# Bulk modulus, density and mean nearest-neighbour distance for a set of crystals of space group P4/mmm

For 10 crystals of space group P4/mmm, the following table gives the bulk modulus, density and mean nearest-neighbour distance as calculated with PBE+D3(BJ) in VASP. We take the mean atomic mass directly from the formula rather than from the calculations.

```
crystal    mean atomic mass (u)  bulk modulus (GPa)  density (g/cm³)  mean nearest-neighbour distance (Å)
SrCaH4                       22                  41            2.509                               2.3904
SrMgO2                       36                 109            4.279                               2.3996
CuSe3                        75                  51            5.967                               2.4123
Ca6GeSnO2                    46                  62            3.644                               2.5569
AuSe3                       108                  65            8.376                               2.5868
SrCa2PbO                     78                  52            5.418                               2.6555
Sr2CaPbO                     88                  48            5.680                               2.7117
BiSe3                       111                  65            7.291                               2.7503
Te                          128                  58            6.764                               3.1364
Tl2BiSb                     185                  44           10.393                               3.3445
```

Tl2BiSb has the largest mean nearest-neighbour distance in the table, 3.3445 Å, and SrCaH4 has the smallest, 2.3904 Å. On the whole, the mean nearest-neighbour distance rises with the mean atomic mass, with some exceptions. Compared with Ca6GeSnO2, CuSe3 has a higher mean atomic mass, 75 u against 46 u, but a mean nearest-neighbour distance that is smaller, 2.4123 Å against 2.5569 Å.